I calculated the outward shift of the neighbours and maximum shift of a host atom of 10 thallium vacancies with PBEsol, using VASP, and the values are collected below.

\begin{tabular}{lrrrr}
\hline
crystal & crystal structure & defect & mean outward shift of neighbours (Å) & max. shift of a host atom (Å) \\
\hline
AlTlAsP & P3m1 & Tl vacancy, cell of 35 atoms & -0.5 & 0.69 \\
AlTlF4 & I4/mcm & Tl vacancy, cell of 23 atoms & 0.3 & 0.39 \\
Al3Tl3SbAs2P3 & P31m & Tl vacancy (next to 3 P and 1 Sb), cell of 35 atoms & -0.3 & 0.34 \\
Tl3IBr2 & P-6m2 & Tl vacancy (next to 3 Br and 3 I), cell of 23 atoms & 0.1 & 0.32 \\
ZnGaTlO4 & R3m & Tl vacancy, cell of 27 atoms & 0.2 & 0.21 \\
TlPt5Si & P4/mmm & Tl vacancy, +2.25\% biaxial strain in the (001) plane, cell of 27 atoms & -0.1 & 0.13 \\
InTlS2 & R-3m & Tl vacancy, cell of 27 atoms & 0.0 & 0.09 \\
TlBiSe2 & R-3m & Tl vacancy, cell of 27 atoms & 0.0 & 0.07 \\
TlBiS2 & R-3m & Tl vacancy, cell of 27 atoms & 0.0 & 0.06 \\
Ti3TlC & Pm-3m & Tl vacancy, cell of 34 atoms & 0.0 & 0.04 \\
\hline
\end{tabular}

The outward shift of the neighbours ranges from -0.5 Å for the Tl vacancy in AlTlAsP to 0.3 Å for the Tl vacancy in AlTlF4. The maximum shift of a host atom and the outward shift of the neighbours do not appear to be related in any clear way here.